Using SevenNet with SevenNet-l3i5, the substitution energy, distance to the site's neighbours and change in volume per atom were calculated for 15 point defects in crystals that contain germanium, and the table below presents them side by side.

```
crystal      crystal structure                                                               defect  substitution energy (eV)  mean distance to neighbours (Å)  change in volume (%)
SiGeSn2                   P3m1                                           As-doped, cell of 32 atoms                      0.00                             2.73                 0.625
Si4GeSn3                    Cm                                           Sb-doped, cell of 32 atoms                      0.57                             2.68                 1.546
PdPt3Si2Ge2                 Pm                                           Al-doped, cell of 32 atoms                     -0.69                             2.68                 0.108
Ge                     diamond                                           In-doped, cell of 32 atoms                      0.45                             2.65                 1.493
SiGe3                     C2/m  In-doped, +1% biaxial strain in the (11-20) plane, cell of 32 atoms                      0.60                             2.62                 1.295
NiPdGe                  P4/nmm                                           As-doped, cell of 24 atoms                      0.19                             2.54                 0.237
FeCo2Ge                Heusler                                           Al-doped, cell of 32 atoms                     -0.70                             2.48                -0.087
Si14GeC                  P-42m                                           As-doped, cell of 32 atoms                      0.34                             2.42                 0.794
GeSn3O8                   Pmmm                                            P-doped, cell of 24 atoms                      5.06                             2.35                 5.857
GeC                  rock salt                                            B-doped, cell of 32 atoms                     -0.73                             2.26                 0.759
Si3GePb3C5                P3m1                                           Bi-doped, cell of 36 atoms                     -0.25                             2.26                 0.185
SiGeSn2O8                 Cmmm                                           In-doped, cell of 48 atoms                      0.81                             2.14                 1.786
GeSn2C                      Cm                                           Ga-doped, cell of 36 atoms                     -0.48                             2.01                -1.536
Ag2GeS3                 Cmc2_1                                            B-doped, cell of 36 atoms                      0.57                             1.97                -3.617
Si5GeN8                     Pm                                            O-doped, cell of 28 atoms                     -0.85                             1.83                 0.075
```

If we order the crystals by substitution energy, we see that those with a higher substitution energy mostly also have a larger change in volume per atom, though not in every case. B-doped Ag2GeS3 and B-doped GeC run against this tendency. B-doped Ag2GeS3 has the higher substitution energy (0.57 eV against -0.73 eV), while its change in volume per atom of -3.617 % is smaller than the 0.759 % of B-doped GeC. Grouping the table in two, the 5 crystals that contain tin reach a mean substitution energy of 1.19 eV, and the other crystals one of -0.11 eV. The two ends of the table in substitution energy are P-doped GeSn3O8, with 5.06 eV, and O-doped Si5GeN8, with -0.85 eV, the former having the highest substitution energy and the latter the lowest substitution energy.

These are neutral defects, and their energies are stated for the exchange of atoms with the pure elements.